### Table of densities of states near the Fermi level for crystals of four elements

The following table gives the densities of states near the Fermi level of 21 crystals of four elements. The values are results of WC calculations carried out in GPAW 26.7.0. The structures used here come from an earlier relaxation carried out with PBEsol. Mean atomic masses were obtained from the formulae rather than computed.

```
crystal	mean atomic mass (u)	DOS within 0.2 eV of the Fermi level (states/eV per atom)
Zn2CuAuGe2 (R3m)	89	0.31
VMnPbAs (P3m1)	97	0.75
VPb2SbO6 (Amm2)	68	0.29
MnCu2SnS4 (I-42m)	54	0.16
InCoNi2Bi (P3m1)	100	1.30
Al4CoNiRh2 (I4mm)	54	0.44
Mn4AlGaB4 (Cmmm)	36	0.60
K2ZrWSe6 (P4/mmm)	83	0.48
ZrNbNi4Si4 (Cmmm)	53	0.60
LiLaSnP2 (Pmmm)	65	0.29
La2TiBiO6 (P4/mmm)	63	0.52
ZrTiPd2Si4 (Pm)	58	0.41
TiAlSb2O6 (Pmm2)	41	0.20
NaLiFe2Bi2 (P4mm)	93	0.38
Ta3NbWC5 (Imm2)	88	0.38
Al4CoNiAg2 (I4mm)	55	0.33
Co2Pt2Si3Ge (Pm)	83	0.20
Co2Pd2Si5Ge (P4mm)	54	0.52
CdAuPdPt (P2/m)	153	0.49
Mn4FeNiB4 (C2/m)	38	0.92
HfV2CN2 (I4/mmm)	53	0.71
```

The density of states near the Fermi level ranges from 0.16 states/eV per atom for MnCu2SnS4 to 1.30 states/eV per atom for InCoNi2Bi. Ordering the crystals by density of states near the Fermi level does not bring the mean atomic mass into any recognisable order. The 5 crystals that contain nickel have a mean density of states near the Fermi level of 0.72 states/eV per atom, the remainder one of 0.42 states/eV per atom.